Below you'll find the mean nearest-neighbour distance and lattice parameter c of 15 crystals of the WC type. Everything was calculated in UPET at the PET-OMat-S level.

| crystal | mean nearest-neighbour distance (Å) | c (Å) |
|---|---|---|
| LuHf | 3.255 | 5.25 |
| AgIr | 2.751 | 4.86 |
| TiIn | 3.014 | 4.85 |
| HfGa | 2.942 | 4.67 |
| TaAl | 2.865 | 4.62 |
| FePt | 2.687 | 4.35 |
| IrRu | 2.689 | 4.35 |
| RuOs | 2.677 | 4.32 |
| RhRu | 2.672 | 4.32 |
| LiHg | 2.881 | 4.29 |
| LiPt | 2.638 | 4.20 |
| AlCo | 2.473 | 3.81 |
| ZrSe | 2.757 | 3.66 |
| ZrS | 2.644 | 3.47 |
| HfC | 2.365 | 2.90 |

There's a general trend here: the larger the mean nearest-neighbour distance, the larger the lattice parameter c, more or less. ZrSe and RhRu don't follow the trend. The mean nearest-neighbour distance of ZrSe is 2.757 Å, that of RhRu 2.672 Å, yet ZrSe has the smaller lattice parameter c: 3.66 Å against 4.32 Å. The range of mean nearest-neighbour distance runs from 2.365 Å for HfC up to 3.255 Å for LuHf.